## Films that contain platinum, calculated surface energy, mean nearest-neighbour distance and density of states near the Fermi level

This table contains 16 films that contain platinum and their surface energy, mean nearest-neighbour distance and density of states near the Fermi level, each calculated with PBEsol in VASP.

| crystal | crystal structure | film | surface energy (J/m²) | mean nearest-neighbour distance (Å) | DOS within 0.2 eV of the Fermi level (states/eV per atom) |
|---|---|---|---|---|---|
| PtRuRe2Si2(100) | Pmn2_1 | 7.9 Å | 2.75 | 2.428 | 0.71 |
| VPt2(001) | Immm | 4.2 Å | 2.71 | 2.698 | 1.89 |
| FePt2Mo(110) | P4/mmm | 3.8 Å | 2.59 | 2.528 | 0.88 |
| NbPt2(001) | Immm | 8.5 Å | 2.58 | 2.757 | 1.10 |
| CoPt(001) | C2/m | 4.4 Å | 2.34 | 2.504 | 1.20 |
| FePt(11-20) | R-3m | 5.4 Å | 2.26 | 2.525 | 0.96 |
| CoNiPt(100) | P4/nmm | 5.3 Å | 2.12 | 2.422 | 1.45 |
| Co2CuPt(110) | Pmmm | 6.3 Å | 2.00 | 2.461 | 1.16 |
| Pt2Si(10-10) | P-62m | 16.9 Å | 1.77 | 2.413 | 0.23 |
| PtIrSiGe(010) | P2_1/m | 3.6 Å | 1.39 | 2.356 | 0.45 |
| HgPt3(111) | Cu3Au type | 11.6 Å | 1.27 | 2.791 | 1.01 |
| GaInPt(110) | half-Heusler | 6.5 Å | 1.03 | 2.616 | 0.61 |
| PtGe(010) | Pnma | 3.7 Å | 0.93 | 2.532 | 0.30 |
| Sr2CdPt2(100) | Immm | 9.1 Å | 0.85 | 2.789 | 0.45 |
| PtTe2(10-10) | CdI2 type | 14.0 Å | 0.71 | 2.653 | 0.40 |
| PtSn2(111) | fluorite | 11.2 Å | 0.64 | 2.751 | 0.42 |

The density of states near the Fermi level and the surface energy generally rise together across the table. CoNiPt(100) and PtRuRe2Si2(100) run against this tendency: CoNiPt(100) has the higher density of states near the Fermi level (1.45 states/eV per atom against 0.71 states/eV per atom), yet its surface energy is lower (2.12 J/m² against 2.75 J/m²). One more deviation occurs between Sr2CdPt2(100) and Pt2Si(10-10). Despite the higher density of states near the Fermi level of Sr2CdPt2(100) (0.45 states/eV per atom, compared with 0.23 states/eV per atom for Pt2Si(10-10)), its surface energy is lower: 0.85 J/m² against 1.77 J/m². At 2.75 J/m², the surface energy of PtRuRe2Si2(100) is the highest in the set. That of PtSn2(111), 0.64 J/m², is the lowest.